## Calculated density of states at the Fermi level and lattice parameter a of crystals with the rock-salt structure

The 6 crystals with the rock-salt structure in the table below are compared by their density of states at the Fermi level and lattice parameter a, which were computed with the unnamed plane-wave code at the LDA level.

| crystal | DOS at the Fermi level (states/eV per atom) | a (Å) |
|---|---|---|
| VB | 0.3 | 4.209 |
| VC | 0.5 | 4.088 |
| VH | 0.8 | 3.869 |
| VN | 0.8 | 4.042 |
| VSi | 1.0 | 4.791 |
| VO | 1.1 | 4.084 |

Comparing the lattice parameter a with the density of states at the Fermi level, no clear relation between the two can be seen for these crystals. The lattice parameter a ranges from 3.869 Å for VH, which has the smallest lattice parameter a, up to 4.791 Å for VSi, which has the largest lattice parameter a. Although the lattice parameter a of VC (4.088 Å) is almost equal to that of VO (4.084 Å), the two crystals differ clearly in density of states at the Fermi level, with 0.5 states/eV per atom and 1.1 states/eV per atom.